Table of band gap, effective hole mass and effective electron mass for crystals that contain sulfur

Below are 8 crystals that contain sulfur. Their band gap, effective hole mass and effective electron mass come from calculations with LDA in GPAW. The crystal structures were relaxed with HSE06+D3 before these calculations. The mean atomic mass is not a calculated result. It follows from the formula.

| crystal | mean atomic mass (u) | band gap (eV) | hole mass (mₑ) | electron mass (mₑ) |
|---|---|---|---|---|
| GeSeS (Pc) | 61.22 | 1.627 | 0.553 | 0.717 |
| HfS3 (P2_1/m) | 68.67 | 0.872 | 0.652 | 0.579 |
| WS2 (R3m) | 82.65 | 1.065 | 0.731 | 0.550 |
| Sb2S3 (Pnma) | 67.94 | 1.230 | 0.975 | 0.397 |
| SiS2 (CdI2 type) | 30.74 | 1.333 | 0.472 | 0.384 |
| Ga8Se5S3 (P3m1) | 65.55 | 0.933 | 0.339 | 0.170 |
| Bi4TeSe3S2 (Cm) | 126.46 | 0.316 | 0.303 | 0.136 |
| Bi2TeSeS (C2/m) | 131.32 | 0.313 | 0.219 | 0.103 |

In most cases, a larger effective hole mass goes with a larger effective electron mass. There may be exceptions. An exception is Sb2S3. Its effective hole mass is larger than that of GeSeS, at 0.975 mₑ against 0.553 mₑ. Its effective electron mass is smaller, though, at 0.397 mₑ against 0.717 mₑ. Of all the crystals, Sb2S3 has the largest effective hole mass (0.975 mₑ). Bi2TeSeS has the smallest effective hole mass (0.219 mₑ). Band gaps from LDA are usually smaller than measured ones.